Table of substitution energy and gap between filled and empty levels for sulfur-doped crystals

Each of the 12 sulfur-doped crystals in this table has its substitution energy and gap between filled and empty levels given, calculated with r2SCAN in the unnamed plane-wave code.

| crystal | crystal structure | defect | substitution energy (eV) | gap between filled and empty levels (eV) |
|---|---|---|---|---|
| LiTaO3 | R3c | S-doped, cell of 40 atoms | 4.519 | 2.82 |
| SiO2 | P6_322 | S-doped, cell of 36 atoms | 4.379 | 4.98 |
| LiNbO3 | R-3 | S-doped, cell of 40 atoms | 3.571 | 3.21 |
| YCuO2 | R-3m | S-doped, cell of 52 atoms | 2.865 | 2.90 |
| GaCuO2 | Pna2_1 | S-doped, cell of 32 atoms | 1.686 | 0.29 |
| CaNi4O8 | R-3m | S-doped, cell of 26 atoms | 1.170 | 0.10 |
| Al5In2As4P3 | R3m | S-doped, cell of 42 atoms | 0.552 | 0.00 |
| Al4SbP3 | Cm | S-doped, cell of 32 atoms | 0.329 | 0.00 |
| CdGeP2 | I-42d | S-doped, cell of 32 atoms | 0.288 | 0.00 |
| Al2In2PN3 | Cm | S-doped, cell of 32 atoms | 0.279 | 0.00 |
| ZnSnAs2 | I-42d | S-doped, cell of 32 atoms | 0.130 | 0.00 |
| Ba2MgP2 | Ibam | S-doped, cell of 30 atoms | -0.958 | 0.00 |

The substitution energy ranges from -0.958 eV for S-doped Ba2MgP2 up to 4.519 eV for S-doped LiTaO3. Crystals with a higher substitution energy mostly have a larger gap between filled and empty levels too. S-doped LiNbO3 and S-doped LiTaO3 are one counterexample. The substitution energy of S-doped LiTaO3 (4.519 eV) is higher than that of S-doped LiNbO3 (3.571 eV), but the gap between filled and empty levels of S-doped LiTaO3 (2.82 eV) is smaller than that of S-doped LiNbO3 (3.21 eV).